### The minimum direct gaps of crystals that contain zinc

This table covers minimum direct gaps for 10 crystals that contain zinc. The numbers come from calculations. They were run in ABINIT with LDA. A note on structures. These were relaxed with PBE before the calculations here. The mean atomic mass is not a calculated result. It follows directly from the formula.

| crystal | structure | minimum direct gap (eV) | mean atomic mass (u) |
|---|---|---|---|
| Mg3ZnO4 | Cmmm | 3.208 | 25.3 |
| Mg2ZnO3 | P-3m1 | 2.988 | 27.0 |
| ZnSiN2 | R3m | 0.684 | 30.4 |
| MgZn2N2 | P-3m1 | 0.215 | 36.6 |
| ZnGeO3 | C2/c | 2.250 | 37.2 |
| CaZn2N2 | P-3m1 | 0.634 | 39.8 |
| ZnO | wurtzite | 0.710 | 40.7 |
| Sr2ZnMoO6 | Fm-3m | 2.259 | 43.3 |
| ZnS | wurtzite | 1.813 | 48.7 |
| ZnSe | wurtzite | 0.916 | 72.2 |

In this table, knowing the mean atomic mass of a crystal tells you little about its minimum direct gap. The two are not clearly linked. A similar mean atomic mass does not mean a similar minimum direct gap. MgZn2N2 and ZnGeO3 show this. The mean atomic mass is 36.6 u against 37.2 u, but the minimum direct gap is 0.215 eV against 2.250 eV. In this set, Mg3ZnO4 has the largest minimum direct gap: 3.208 eV. MgZn2N2 lies at the other end, with 0.215 eV.